# Data on point defects in crystals that contain magnesium: maximum atomic spin moment and maximum gap near the Fermi level

For 9 point defects in crystals that contain magnesium, the maximum atomic spin moment and maximum gap near the Fermi level given here were obtained from SCAN calculations carried out with VASP 6.6.1. Each structure entered these calculations after a prior relaxation with r2SCAN.

```
crystal,crystal structure,defect,max. spin moment of an atom (μB),max. gap near the Fermi level (eV)
MgMnO2,C2/m,"Fe-doped, cell of 32 atoms",4.491,1.4
MgZn2O3,Imm2,25% Mn,4.416,0.6
MgScSe2I,I-4m2,"Zr-doped, cell of 25 atoms",0.602,1.7
MgO,rock salt,"far pair of N dopants, cell of 32 atoms",0.529,4.5
MgV2O6,C2/m,"Mg-on-V antisite, cell of 27 atoms",0.417,1.7
MgS,wurtzite,2.78% As,0.325,2.5
MgCdS2,P3m1,"P-doped, cell of 36 atoms",0.284,1.5
MgSiAs2,I-42d,"As vacancy, cell of 31 atoms",0.112,0.3
MgTe,wurtzite,"Li interstitial, cell of 37 atoms",0.077,2.1
```

The maximum atomic spin moment ranges from 0.077 μB for the Li interstitial in MgTe up to 4.491 μB for Fe-doped MgMnO2. Across these entries, the maximum atomic spin moment does not follow the maximum gap near the Fermi level in any recognizable way. Taken separately, the 4 crystals that contain oxygen average 2.463 μB in maximum atomic spin moment, and the rest average 0.280 μB.